This table gives calculated ionisation energy, electron affinity and minimum direct gap for 9 films that contain nitrogen. All values come from HSE06@PBE calculations that we run in GPAW. Before these calculations, we relax the crystal structures with PBEsol.

```
crystal	crystal structure	film	ionisation energy (eV)	electron affinity (eV)	minimum direct gap (eV)
Ca2HN(10-10)	P-3m1	12.0 Å	2.8	1.29	1.577
Ca2IN(11-20)	R-3m	5.6 Å	3.8	2.27	1.619
Al3Ga2P4N(010)	Cm	3.7 Å	6.4	3.24	3.133
ZnSiN2(11-20)	R3m	9.2 Å	6.4	3.81	2.573
AlN(110)	zinc blende	10.8 Å	6.5	2.66	4.067
GaN(110)	zinc blende	14.6 Å	6.7	3.83	2.825
AlAsN2O(010)	Cc	5.8 Å	7.1	3.85	3.232
SiGeN2O(001)	P2_1	4.8 Å	7.4	3.54	4.200
TaNO(100)	C2/m	12.4 Å	7.7	4.04	3.938
```

The ionisation energy ranges from 2.8 eV for Ca2HN(10-10) up to 7.7 eV for TaNO(100). The ionisation energy and the minimum direct gap mostly rise together: a higher ionisation energy usually comes with a larger minimum direct gap.

Compared with AlN(110), AlAsN2O(010) goes against the trend. It has a higher ionisation energy, 7.1 eV instead of 6.5 eV, and still its minimum direct gap of 3.232 eV is smaller than the 4.067 eV of AlN(110). ZnSiN2(11-20) and AlN(110) have nearly the same ionisation energy (6.4 eV and 6.5 eV), but their minimum direct gaps differ clearly (2.573 eV and 4.067 eV). For the ionisation energy, we find a mean of 7.4 eV among the 3 crystals that contain oxygen and a mean of 5.4 eV among the others.